## Calculated Fermi velocity, density of states near the Fermi level and net spin moment per atom of crystals of space group P4/mmm

We calculated the Fermi velocity, density of states near the Fermi level and net spin moment per atom of 7 crystals of space group P4/mmm with revTPSS, using VASP, and the results are listed below. Before running these calculations, we relaxed all structures with PBE.

```
crystal  mean Fermi velocity (×10⁵ m/s)  DOS within 0.2 eV of the Fermi level (states/eV per atom)  net moment per atom (μB)
Mn2ZnPd                             5.3                                                        0.5                      2.01
Mn2ZnAu                             5.2                                                        0.5                      1.95
Fe2CoPd                             3.8                                                        0.6                      1.98
ZnFe2Co                             3.7                                                        0.5                      1.69
GaFe2Co                             2.5                                                        0.7                      1.56
Fe2CoSi                             2.2                                                        0.7                      1.29
CdCoO2                              1.5                                                        0.6                      0.75
```

Among these crystals, Mn2ZnPd has the largest net spin moment per atom (2.01 μB) and CdCoO2 the smallest (0.75 μB). On the whole, a higher Fermi velocity goes with a larger net spin moment per atom in this table. Expect some exceptions. The tendency does not hold for Mn2ZnAu and Fe2CoPd. The Fermi velocity of Mn2ZnAu is 5.2 ×10⁵ m/s and that of Fe2CoPd is 3.8 ×10⁵ m/s, but the net spin moment per atom of Mn2ZnAu (1.95 μB) is smaller than that of Fe2CoPd (1.98 μB). Crystals that contain zinc (3 of them) have a mean net spin moment per atom of 1.88 μB, whereas the other crystals average 1.40 μB.